### Volume per atom and density across crystals that contain lead

This page collects the calculated volume per atom and density of 7 crystals that contain lead, obtained with PBE in GPAW. Mean atomic mass is fixed by the formula and is not a result of the calculations.

| crystal | structure | mean atomic mass (u) | volume per atom (Å³) | density (g/cm³) |
|---|---|---|---|---|
| Si7PbC8 | P3m1 | 31 | 11.44 | 4.54 |
| CaTi2PbO6 | P4mm | 44 | 13.38 | 5.45 |
| SrTiSnPbO6 | F-43m | 56 | 13.11 | 7.06 |
| PbH2 | fluorite | 70 | 14.97 | 7.74 |
| ZnAlPb | P4mm | 100 | 23.22 | 7.14 |
| Ag2Pb | P6/mmm | 141 | 22.50 | 10.41 |
| Au2Pb | cubic Laves | 200 | 22.42 | 14.84 |

In most cases, a crystal with a higher density also has a higher mean atomic mass. Not all crystals follow this. PbH2 has a higher density than ZnAlPb (7.74 g/cm³ against 7.14 g/cm³) but a lower mean atomic mass (70 u against 100 u). The lower density of ZnAlPb comes from its larger volume per atom: 23.22 Å³, against 14.97 Å³ for PbH2. This outweighs its heavier atoms. The highest density belongs to Au2Pb at 14.84 g/cm³, the lowest density to Si7PbC8 at 4.54 g/cm³.

With PBE, volumes are typically slightly larger than measured, and densities correspondingly slightly smaller.